**Mean nearest-neighbour distance and density in crystals that contain gallium**

The table lists the mean nearest-neighbour distance and density of 10 crystals that contain gallium. All values were calculated with PET-MAD-S 1.6 in UPET 0.3.1.

```
crystal      structure  mean nearest-neighbour distance (Å)  density (g/cm³)
AlGa2Sb3          Imm2                                2.662              5.1
Ga3In2As3N2       Imm2                                2.288              5.9
GaIn2Sb2P        I-4m2                                2.627              5.3
AlGa2InP4           Cm                                2.378              3.9
Sc5GaN6           P2/m                                2.203              4.8
Ga4AsN3          P-43m                                2.055              5.9
ZnGaAsS            R3m                                2.382              4.7
AlGa3In2As6       P3m1                                2.485              5.1
Ga3SbP2           P3m1                                2.400              4.7
Ga4AsP3           P3m1                                2.374              4.4
```

In this set, the mean nearest-neighbour distance does not follow the density in any clear way. We can split the table in two. The 3 crystals that contain nitrogen average 5.5 g/cm³ in density. The others average 4.7 g/cm³.